Point defects in crystals that contain palladium: substitution energy, density of states near the Fermi level and distance to the site's neighbours

This table holds substitution energy, density of states near the Fermi level and distance to the site's neighbours for 13 point defects in crystals that contain palladium. The calculations used HSE06 as implemented in the unnamed code.

```
crystal    crystal structure                      defect  substitution energy (eV)  DOS within 0.4 eV of the Fermi level (states/eV per atom)  mean distance to neighbours (Å)
TaPd3                 I4/mmm  Pt-doped, cell of 36 atoms                    -0.506                                                      0.277                             2.78
Pd3Se4              I4_1/amd  Te-doped, cell of 28 atoms                    -0.052                                                      0.342                             2.61
Mg2Pd3Si                R-3m  Al-doped, cell of 24 atoms                     0.060                                                      0.222                             2.49
BaZnPdSb2             P4/nmm  Bi-doped, cell of 30 atoms                     0.312                                                      0.223                             2.83
V3Pd                   Pm-3n  Mo-doped, cell of 32 atoms                     0.372                                                      0.860                             2.79
PdTe               NiAs type  Br-doped, cell of 32 atoms                     0.442                                                      0.423                             2.90
Ti2Pd                 I4/mmm  Nb-doped, cell of 27 atoms                     0.517                                                      0.507                             2.95
NiPdGe                P4/nmm  Sn-doped, cell of 24 atoms                     0.551                                                      0.151                             2.60
ZrPdAs                 P-62m  Ti-doped, cell of 27 atoms                     0.717                                                      0.485                             2.91
PdSe2                   Pa-3  Sn-doped, cell of 24 atoms                     0.838                                                      0.456                             2.86
InPd3                 I4/mmm  Cd-doped, cell of 32 atoms                     0.917                                                      0.303                             2.84
Pd2Si                  P-62m  Co-doped, cell of 27 atoms                     1.597                                                      0.217                             2.26
In3Pd2                 P-3m1  Co-doped, cell of 30 atoms                     2.479                                                      0.259                             2.83
```

The largest distance to the site's neighbours is found for Nb-doped Ti2Pd (2.95 Å), the smallest distance to the site's neighbours for Co-doped Pd2Si (2.26 Å). Where the distance to the site's neighbours is larger, the density of states near the Fermi level is usually higher too. The trend fails for Br-doped PdTe and Mo-doped V3Pd. Br-doped PdTe has the larger distance to the site's neighbours of the two, 2.90 Å against 2.79 Å. Still, its density of states near the Fermi level is lower, at 0.423 states/eV per atom against 0.860 states/eV per atom. The distance to the site's neighbours of Pt-doped TaPd3 is 2.78 Å, close to the 2.79 Å of Mo-doped V3Pd. Yet the density of states near the Fermi level is 0.277 states/eV per atom for Pt-doped TaPd3 and 0.860 states/eV per atom for Mo-doped V3Pd. Each defect is neutral. The energies assume atoms are exchanged with the pure elements.